### Computed effective hole mass and lattice parameter a for a set of crystals of space group P3m1 that contain sulfur

Listed below are the effective hole mass and lattice parameter a of 6 crystals of space group P3m1 that contain sulfur, each of them calculated at the revPBE level with SIESTA.

```
crystal     hole mass (mₑ)  a (Å)
NaLiS2               1.732  4.358
Mg6TeS5              0.489  4.203
ZnPbS2               0.673  4.050
Na2Li2SeS3           1.550  4.406
Cd4Pb2TeS5           1.266  4.303
Pb2SeS               0.422  4.283
```

In most cases, a crystal whose effective hole mass is larger than that of another also has the larger lattice parameter a of the two, though some pairs depart from this pattern. ZnPbS2 runs against this tendency: its effective hole mass of 0.673 mₑ is larger than that of Pb2SeS (0.422 mₑ), yet its lattice parameter a, 4.050 Å, is smaller than the 4.283 Å found for Pb2SeS. For the 3 crystals that contain lead, the lattice parameter a averages 4.212 Å, whereas for the remaining crystals it averages 4.322 Å.